Computed bulk modulus and mean nearest-neighbour distance for crystals that contain tellurium

The table brings together 11 crystals that contain tellurium and their bulk modulus and mean nearest-neighbour distance, every figure the result of a calculation with LDA, run in SIESTA.

<table>
<tr><th>crystal</th><th>structure</th><th>bulk modulus (GPa)</th><th>mean nearest-neighbour distance (Å)</th></tr>
<tr><td>Ni2TeSe</td><td>P4mm</td><td>68</td><td>2.387</td></tr>
<tr><td>In3CuP2Te2</td><td>P-4m2</td><td>63</td><td>2.540</td></tr>
<tr><td>WMoTe2Se2</td><td>P-6m2</td><td>57</td><td>2.630</td></tr>
<tr><td>Hg2TeSe</td><td>R3m</td><td>57</td><td>2.678</td></tr>
<tr><td>Pb4TeSe3</td><td>Pm-3m</td><td>55</td><td>3.088</td></tr>
<tr><td>Pb3Te2Se</td><td>P-3m1</td><td>53</td><td>3.131</td></tr>
<tr><td>InTe</td><td>CsCl type</td><td>49</td><td>3.280</td></tr>
<tr><td>BiSbTeSe2</td><td>R3m</td><td>49</td><td>2.912</td></tr>
<tr><td>HgCdTe2</td><td>I-42d</td><td>49</td><td>2.789</td></tr>
<tr><td>CaSnTe2</td><td>P4/mmm</td><td>49</td><td>3.131</td></tr>
<tr><td>In2Te3</td><td>Imm2</td><td>33</td><td>2.774</td></tr>
</table>

Ni2TeSe has the highest bulk modulus in the table, 68 GPa, and In2Te3 the lowest bulk modulus, 33 GPa. On the whole, crystals with a larger mean nearest-neighbour distance have a lower bulk modulus, though the rule is not strict. One pair that breaks the pattern is Pb3Te2Se and In2Te3. Although Pb3Te2Se has a larger mean nearest-neighbour distance (3.131 Å, compared with 2.774 Å for In2Te3), its bulk modulus is higher (53 GPa, compared with 33 GPa). A mean bulk modulus of 56 GPa for the 6 crystals that contain selenium compares with 49 GPa for all the others.